### Overview of minimum direct gaps in crystals that contain titanium

GPAW calculations at the RPBE level provide the minimum direct gaps listed here for 10 crystals that contain titanium. The crystal structures had been relaxed with PBE before these calculations. No calculation is involved in the mean atomic mass, which is taken from the formula.

| crystal | structure | mean atomic mass (u) | minimum direct gap (eV) |
|---|---|---|---|
| Ti3PtS8 | R-3m | 49.6 | 0.21 |
| Ca2ZrTiO6 | P4/mmm | 31.5 | 2.04 |
| TiSnPb2O6 | Amm2 | 67.7 | 2.08 |
| ZrTi2Pb3O9 | Pmm2 | 63.5 | 2.41 |
| Ba2ZrTiO6 | Pmm2 | 51.0 | 2.79 |
| Ba3TiO5 | I4/mcm | 60.0 | 2.92 |
| PbTiO3 | P4mm | 60.6 | 2.94 |
| KTi2BiO6 | Pmm2 | 44.0 | 3.13 |
| HfTi3O8 | P3m1 | 37.5 | 3.48 |
| LaTiTaO6 | P312 | 51.5 | 3.59 |

Minimum direct gap shows no clear dependence on mean atomic mass here.